Calculated maximum gap near the Fermi level and distance to the site's neighbours for gallium-doped crystals

Below are the maximum gap near the Fermi level and distance to the site's neighbours of 18 gallium-doped crystals. All values were calculated with PBEsol using the unnamed plane-wave code.

```
crystal,crystal structure,defect,max. gap near the Fermi level (eV),mean distance to neighbours (Å)
CdZnS2,R3m,"Ga-doped, cell of 32 atoms",0.9,2.413
YScSi2O7,C2,"Ga-doped, cell of 33 atoms",4.7,1.824
RbKAl2F8,Cmmm,"Ga-doped, cell of 24 atoms",6.4,1.888
CaZnC2O6,R-3,"Ga-doped, cell of 40 atoms",3.6,1.816
In2CdO4,spinel,"Ga-doped, cell of 56 atoms",1.0,2.035
Ta2NiO6,P4_2/mnm,"Ga-doped, cell of 36 atoms",0.7,2.012
BaGeB2O6,R-3,"Ga-doped, cell of 70 atoms",4.2,1.974
InS,–,"Ga-doped, sheet, cell of 36 atoms",1.8,2.415
AlAg2BS4,I-4,"Ga-doped, cell of 40 atoms",1.9,2.262
Ag2GeS3,Cmc2_1,"Ga-doped, cell of 36 atoms",0.4,2.292
CdSnO3,Pnma,"Ga-doped, cell of 40 atoms",0.9,2.017
Cd4Te3S,Pmm2,"Ga-doped, cell of 32 atoms",0.4,2.687
ZnCdSi2P4,I-4,"Ga-doped, cell of 40 atoms",1.3,2.392
AlPO4,I-4,"Ga-doped, −1% biaxial strain in the (001) plane, cell of 48 atoms",5.6,1.825
C,P6_3/mmc,"Ga-doped, cell of 72 atoms",2.4,1.798
Zn2CdSe3,P6_3mc,"Ga-doped, cell of 36 atoms",0.5,2.513
MgZn5O6,Cm,"Ga-doped, cell of 36 atoms",1.0,1.883
ZnSiN2,I-42d,"Ga-doped, cell of 40 atoms",3.1,1.993
```

As a rule, a larger distance to the site's neighbours goes with a smaller maximum gap near the Fermi level in this table, though not in every case. Against the tendency, Ga-doped InS has a larger distance to the site's neighbours than Ga-doped Ta2NiO6 (2.415 Å against 2.012 Å) and still a maximum gap near the Fermi level that is larger, 1.8 eV against 0.7 eV. Distance to the site's neighbours ranges from 1.798 Å for Ga-doped C to 2.687 Å for Ga-doped Cd4Te3S. Of the crystals in the table, 5 contain sulfur. Their mean distance to the site's neighbours is 2.414 Å, while the remaining ones average 1.998 Å. With almost equal distance to the site's neighbours (1.888 Å for Ga-doped RbKAl2F8, 1.883 Å for Ga-doped MgZn5O6), the two still differ clearly in maximum gap near the Fermi level: 6.4 eV and 1.0 eV.